**Density and lattice parameter a of crystals of space group P3m1 that contain germanium, calculated values**

The following table gives density and lattice parameter a for 7 crystals of space group P3m1 that contain germanium. The values were obtained from rev-vdW-DF2 calculations performed with CP2K. The mean atomic mass column follows from the formulas and is not an outcome of the calculations.

```
crystal      mean atomic mass (u)  density (g/cm³)  a (Å)
Si6GeC5                      25.1            3.384   3.07
Hf2Si4Ge3C3                  60.3            6.125   3.32
Si2GeC                       35.2            3.747   3.49
Si9Ge2C                      34.2            2.939   3.78
Si3Ge                        39.2            3.080   3.89
SiGe5                        65.2            4.613   4.05
AlGe2SbTe5                  103.6            5.852   4.23
```

Mean atomic mass and lattice parameter a broadly go together in this set, with a higher mean atomic mass usually matched by a larger lattice parameter a. Hf2Si4Ge3C3 and Si9Ge2C run against this tendency. The mean atomic mass of Hf2Si4Ge3C3 is higher (60.3 u against 34.2 u), yet its lattice parameter a is smaller (3.32 Å against 3.78 Å).